Calculated minimum direct gaps: crystals with the cubic perovskite structure

The following 8 crystals with the cubic perovskite structure are listed with their minimum direct gaps, as calculated in FLEUR MaX-R8.1 with PBEsol. All crystal structures come from a prior relaxation with PBE. Unlike the other values, the mean atomic mass is not computed. It is derived from the formula.

| crystal | minimum direct gap (eV) | mean atomic mass (u) |
|---|---|---|
| CsSnI3 | 0.4 | 126.46 |
| CsPbI3 | 1.4 | 144.16 |
| RbPbBr3 | 1.7 | 106.48 |
| CsPbCl3 | 2.1 | 89.29 |
| KNbO3 | 2.1 | 36.00 |
| CaTiO3 | 2.3 | 27.19 |
| CaZrO3 | 3.6 | 35.86 |
| CaHfO3 | 3.8 | 53.31 |

Of the crystals listed, CaHfO3 has the largest minimum direct gap and CsSnI3 the smallest. The table shows a tendency toward a lower mean atomic mass in crystals with a larger minimum direct gap.

CaHfO3 and CaTiO3 depart from this. The minimum direct gap of CaHfO3 is larger (3.8 eV against 2.3 eV), but its mean atomic mass is higher (53.31 u against 27.19 u). The series CaTiO3 2.3 eV, CaZrO3 3.6 eV, CaHfO3 3.8 eV replaces one element by the next below it in its group. The minimum direct gap rises at each step.